### Maximum zone-centre phonon frequency without LO shift, lattice parameter a and basal-plane lattice thermal conductivity at 300 K for a set of crystals of space group R3m

This table holds the maximum zone-centre phonon frequency without LO shift, lattice parameter a and basal-plane lattice thermal conductivity at 300 K that I calculated for 14 crystals of space group R3m. The calculations were done with PET-OMat-S in UPET.

```
crystal      max. phonon at Γ, no LO shift (cm⁻¹)  a (Å)  basal-plane lattice thermal conductivity at 300 K (W/(m K))
Cd5TeSeS3                                     275   4.33                                                          3.5
YScAl2N4                                      685   3.13                                                          5.9
Zn5Te4Se                                      210   4.31                                                          7.9
Ga7Sb2As2P3                                   347   4.08                                                         13.1
Ga4SbAs2P                                     336   4.11                                                         17.0
Al4CdAs4Se                                    378   4.09                                                         17.6
GaAlSb2                                       309   4.40                                                         28.7
Al2Ga3P5                                      455   3.89                                                         48.3
Al4As3P                                       427   4.01                                                         54.3
ScGaN2                                        622   3.34                                                         54.8
InAlN2                                        703   3.33                                                         79.0
AlBAsN                                        833   3.28                                                        136.4
B7Sb2As2P3                                    770   3.43                                                        168.2
B5SbAs3P                                      750   3.44                                                        252.6
```

As a rule, the maximum zone-centre phonon frequency without LO shift is higher where the basal-plane lattice thermal conductivity at 300 K is higher, though not in every case. GaAlSb2 and YScAl2N4 are an exception. GaAlSb2 has the higher basal-plane lattice thermal conductivity at 300 K (28.7 W/(m K) against 5.9 W/(m K)). Yet its maximum zone-centre phonon frequency without LO shift is lower, at 309 cm⁻¹ against 685 cm⁻¹. The mean basal-plane lattice thermal conductivity at 300 K is 185.7 W/(m K) for the 3 crystals that contain boron and 30.0 W/(m K) for those that do not. Of all the crystals, B5SbAs3P has the highest basal-plane lattice thermal conductivity at 300 K, at 252.6 W/(m K), and Cd5TeSeS3 has the lowest, at 3.5 W/(m K).